## The degree of spin polarisation near the Fermi level, Fermi velocity and density of states near the Fermi level of crystals that contain arsenic from calculation

Here we turn to 11 crystals that contain arsenic. Their degree of spin polarisation near the Fermi level, Fermi velocity and density of states near the Fermi level, as listed in the table, come from calculations with PBE performed in GPAW. Only the mean atomic mass is independent of the calculations. It is obtained from the formula of each crystal.

```
crystal                degree of spin polarisation (%)  mean Fermi velocity (×10⁵ m/s)  DOS within 0.2 eV of the Fermi level (states/eV per atom)  mean atomic mass (u)
CrCuAsI (R3m)                                     99.9                            2.04                                                       0.19                    79
MnNiAs (half-Heusler)                             99.6                            6.42                                                       0.28                    63
MgMnAs2 (R3m)                                     98.8                            4.48                                                       0.34                    57
MnCdAsCl (R3m)                                    45.1                            2.79                                                       0.39                    69
CrAs (NiAs type)                                  26.4                            4.21                                                       0.59                    63
CoPtAsI (P3m1)                                    26.2                            2.51                                                       0.64                   114
Cr2SbAs (P-6m2)                                   32.5                            4.07                                                       0.65                    75
MnAs (NiAs type)                                  20.1                            3.41                                                       0.68                    65
Mn2AsP (P-6m2)                                    27.7                            3.14                                                       0.68                    54
FeAs (NiAs type)                                  36.1                            3.05                                                       0.95                    65
FeRhBiAs (P3m1)                                   43.6                            2.92                                                       1.12                   111
```

Broadly speaking, mean atomic mass and Fermi velocity move in opposite directions: the crystals whose mean atomic mass is higher mostly show a lower Fermi velocity. The tendency is not without exceptions. Thus MnNiAs has a higher mean atomic mass than Mn2AsP (63 u against 54 u), yet its Fermi velocity is higher: 6.42 ×10⁵ m/s compared with 3.14 ×10⁵ m/s. At the upper end of the Fermi velocity values stands MnNiAs with 6.42 ×10⁵ m/s. The lower end is held by CrCuAsI, with 2.04 ×10⁵ m/s.